We calculated the density of states near the Fermi level and work function of 6 films that contain cobalt with LDA in GPAW 26.7.0, and the table summarizes the results.

```
crystal          crystal structure    film  DOS within 0.2 eV of the Fermi level (states/eV per atom)  work function (eV)
Co2PdSi6(10-11)              P-3m1   6.2 Å                                                       0.33               5.192
Co2NiSi6(001)                 Immm  16.8 Å                                                       0.35               5.154
CoNiSi4(001)                  C2/m  12.8 Å                                                       0.36               5.240
CoOsSb4(110)                  P2/m   5.6 Å                                                       0.37               4.441
CoSi2(111)                fluorite  15.3 Å                                                       0.46               5.268
Co3NiSi2(010)               P2_1/m   3.7 Å                                                       1.53               5.176
```

Looking at the density of states near the Fermi level column, the largest value is 1.53 states/eV per atom for Co3NiSi2(010) and the smallest is 0.33 states/eV per atom for Co2PdSi6(10-11). In this table there is no clear relation between the work function and the density of states near the Fermi level. Although the work function of Co2PdSi6(10-11) (5.192 eV) is close to that of Co3NiSi2(010) (5.176 eV), their densities of states near the Fermi level differ clearly, at 0.33 states/eV per atom and 1.53 states/eV per atom.